Crystals that contain scandium: calculated shear modulus, bulk modulus and mean nearest-neighbour distance

The shear modulus, bulk modulus and mean nearest-neighbour distance of 8 crystals that contain scandium were calculated with MACE-MPA-0, using MACE, and are collected in the table.

```
crystal	structure	shear modulus (GPa)	bulk modulus (GPa)	mean nearest-neighbour distance (Å)
Sc2ZrAs2SeS	Pmmm	46.9	78	2.650
Sc6InN7	C2/m	144.4	186	2.222
Y4ScInN6	P-6m2	53.2	115	2.292
Sc6VTe2	P-62m	27.8	61	2.877
ScIn3O6	R3	64.8	156	2.127
YSc2Al2Sb5	R3m	28.6	56	2.905
Sc2AlCo	P4/mmm	48.2	89	2.770
La2ScInO6	P4/mmm	74.9	156	2.215
```

The data show a tendency for the mean nearest-neighbour distance to be smaller in crystals whose bulk modulus is higher. The tendency does not hold for Sc6InN7 relative to ScIn3O6: with 186 GPa against 156 GPa, Sc6InN7 has the higher bulk modulus, but its mean nearest-neighbour distance of 2.222 Å is larger than that of ScIn3O6, 2.127 Å.